The values in the table below are the density, density of states near the Fermi level, formation energy and volume per atom of 13 crystals of three elements, calculated with r2SCAN using VASP.

```
crystal            density (g/cm³)  DOS within 0.2 eV of the Fermi level (states/eV per atom)  formation energy (eV/atom)  volume per atom (Å³)
TiCuO2 (R3m)                  5.89                                                       0.50                      -1.928                 10.11
TaNb2N3 (P-3m1)              10.55                                                       0.43                      -1.102                 10.73
ZrTa3C4 (C2/m)               12.25                                                       0.28                      -0.824                 11.56
Nb2BAs (P6_3/mmc)             7.57                                                       0.29                      -0.805                 14.89
ZrMo2N3 (Immm)                8.22                                                       0.47                      -0.801                 10.95
LaOs2Si2 (I4/mmm)            10.64                                                       0.45                      -0.779                 17.96
MgReN2 (P6_3/mmc)            10.14                                                       0.72                      -0.450                  9.77
NiRuSi4 (P4/mmm)              5.43                                                       0.35                      -0.349                 13.87
Cu3AuSn4 (P-3m1)              9.11                                                       0.31                      -0.035                 19.65
TaVSi2 (R-3m)                 7.65                                                       0.69                      -0.009                 15.64
Pt4GePb (P-6m2)              17.34                                                       0.56                      -0.005                 16.93
ZnAl6Hg (P4/mmm)              5.33                                                       0.34                       0.125                 16.68
LiHg2Si2 (P4/mbm)             7.85                                                       0.36                       0.269                 19.63
```

No crystal in the table has a density above that of Pt4GePb, which is 17.34 g/cm³, or below that of ZnAl6Hg, which is 5.33 g/cm³. Between the density and the density of states near the Fermi level I can see no clear relation in this table. With a density of 7.57 g/cm³, Nb2BAs is almost level with TaVSi2 at 7.65 g/cm³, but the density of states near the Fermi level is 0.29 states/eV per atom for Nb2BAs and 0.69 states/eV per atom for TaVSi2.